### Computed volume per atom, formation energy and density of states near the Fermi level of crystals that contain calcium

The table covers 13 crystals that contain calcium. Their volume per atom, formation energy and density of states near the Fermi level were not measured but calculated, using PBE as implemented in SIESTA 5.4.2. Measured volumes are usually slightly smaller than those from PBE, so the calculated densities tend to be slightly too low.

| crystal | structure | volume per atom (Å³) | formation energy (eV/atom) | DOS within 0.2 eV of the Fermi level (states/eV per atom) |
|---|---|---|---|---|
| SrCaRe2Bi4 | P4mm | 27.36 | 0.1272 | 0.773 |
| Ca6InAu | C2/m | 33.59 | −0.2986 | 0.962 |
| CaCu2Ge2 | I4/mmm | 17.90 | −0.3664 | 0.319 |
| CaZn2Sb2 | P-3m1 | 25.96 | −0.4242 | 0.029 |
| CaIr2 | cubic Laves | 18.22 | −0.4486 | 1.015 |
| CaNiH3 | cubic perovskite | 8.76 | −0.5318 | 0.178 |
| CaNi2Si2 | I4/mmm | 15.48 | −0.6583 | 0.601 |
| CaZrAu2Se4 | I-4m2 | 24.55 | −0.8050 | 0.312 |
| Ca2RuSnO6 | I4/m | 12.60 | −1.9747 | 0.461 |
| Ca2TaSbO6 | P4/mmm | 14.54 | −2.2925 | 0.115 |
| CaNb2PbO6 | P4/mmm | 13.36 | −2.4570 | 0.337 |
| CaHgF3 | R3c | 17.27 | −2.7235 | 0.398 |
| Ca2HfNbO6 | P4/mmm | 13.47 | −3.0524 | 0.241 |

The largest volume per atom in the table belonged to Ca6InAu (33.59 Å³), the smallest to CaNiH3 (8.76 Å³). A higher formation energy tended to go with a larger volume per atom in this table. CaNiH3 and CaHgF3 did not fit this. The formation energy of CaNiH3 was higher (−0.5318 eV/atom against −2.7235 eV/atom), but its volume per atom, 8.76 Å³, was smaller than the 17.27 Å³ of CaHgF3. The 4 crystals that contain oxygen averaged 13.49 Å³ in volume per atom, while all other crystals averaged 21.01 Å³.